# Crystals of space group P4/mmm, Poisson's ratio and volume per atom from calculation

Table contents: Poisson's ratio and volume per atom of 11 crystals of space group P4/mmm, from PBEsol calculations performed with the unnamed plane-wave code.

```
crystal    Poisson's ratio  volume per atom (Å³)
Ba2NbGaO6           0.2427                 13.08
Pb2SeS              0.2656                 27.09
Al3RhIr2            0.2849                 13.27
Al3Ni2Rh            0.2912                 12.23
TaPt                0.2931                 15.87
WMo                 0.3041                 15.50
TaIr                0.3210                 15.62
Lu2SeS              0.3318                 20.06
TaRh                0.3375                 15.38
AlInIr6             0.3418                 14.60
AlInPt6             0.3449                 15.23
```

Among the listed crystals, volume per atom is largest for Pb2SeS (27.09 Å³) and smallest for Al3Ni2Rh (12.23 Å³). Poisson's ratio varies independently of volume per atom across the listed crystals, as far as the table shows. For the subset of 4 crystals that contain aluminium, the mean volume per atom is 13.83 Å³. For the remaining crystals it is 17.51 Å³.